### Effective electron mass and Poisson's ratio for crystals of space group P3m1

We calculated the effective electron mass and Poisson's ratio of 11 crystals of space group P3m1. The method was r2SCAN, and the program was the unnamed code. The results are in the table. The mean atomic mass came from the formula alone, not from the calculations.

| crystal | electron mass (mₑ) | Poisson's ratio | mean atomic mass (u) |
|---|---|---|---|
| BeCd5Se3S3 | 0.146 | 0.37 | 75 |
| AlGaIn4N6 | 0.084 | 0.31 | 53 |
| Ga3InN4 | 0.137 | 0.28 | 48 |
| Ga5InAs6 | 0.043 | 0.24 | 76 |
| AlIn3N4 | 0.086 | 0.32 | 53 |
| MgZn5Te5S | 0.217 | 0.31 | 85 |
| MgZnS2 | 0.224 | 0.33 | 38 |
| ZnCd3Te2Se2 | 0.096 | 0.35 | 102 |
| Al6SbAs5 | 0.323 | 0.25 | 55 |
| Zn5CdS3O3 | 0.149 | 0.37 | 49 |
| ZnCd5Se3S3 | 0.125 | 0.36 | 80 |

We looked for a link between Poisson's ratio and effective electron mass. The table showed none that was clear. Among the crystals that contain cadmium, 4 in all, the Poisson's ratio averaged 0.36. The remaining crystals averaged 0.29.